For 10 crystals of space group P-6m2, the density of states near the Fermi level and mean nearest-neighbour distance were calculated with optB86b-vdW, using VASP 6.6.1. The results are gathered in the table below.

```
crystal    DOS within 0.2 eV of the Fermi level (states/eV per atom)  mean nearest-neighbour distance (Å)
TaNb3N4                                                        0.081                                 2.22
Cd2TeSe                                                        0.164                                 2.93
NbWS4                                                          0.431                                 2.45
HgSiN2                                                         0.460                                 1.99
Nb5C2N3                                                        0.466                                 2.24
TaWTe2Se2                                                      0.559                                 2.67
TiTeS                                                          0.740                                 2.62
Ti5C2N3                                                        0.848                                 2.16
TiCo6Mo                                                        0.959                                 2.45
TaTeS                                                          1.163                                 2.65
```

In this table the density of states near the Fermi level and the mean nearest-neighbour distance show no clear relation to each other.